# Volume per atom and band gap across a set of crystals that contain oxygen

The table lists volume per atom and band gap for 10 crystals that contain oxygen, all calculated with PBEsol in GPAW.

| crystal | structure | volume per atom (Å³) | band gap (eV) |
|---|---|---|---|
| YPO4 | I4_1/amd | 11.878 | 5.99 |
| KTaO3 | Cmcm | 19.776 | 4.13 |
| YTaO4 | P2/c | 12.062 | 3.97 |
| Sr3WO6 | Fm-3m | 15.224 | 2.77 |
| TiSi2GeN4O2 | P1 | 13.613 | 2.64 |
| SnSiO4 | Fmmm | 23.006 | 2.43 |
| Cd2SeSO8 | Amm2 | 13.697 | 2.25 |
| ScAgO2 | P6_3/mmc | 13.534 | 2.22 |
| LiGaO2 | P4/mmm | 8.537 | 0.61 |
| Ba2FeTeO6 | Fm-3m | 13.568 | 0.00 |

Looking at the volume per atom alone, the range runs from 8.537 Å³ for LiGaO2 to 23.006 Å³ for SnSiO4. The volume per atom does not follow the band gap in any clear way across these crystals.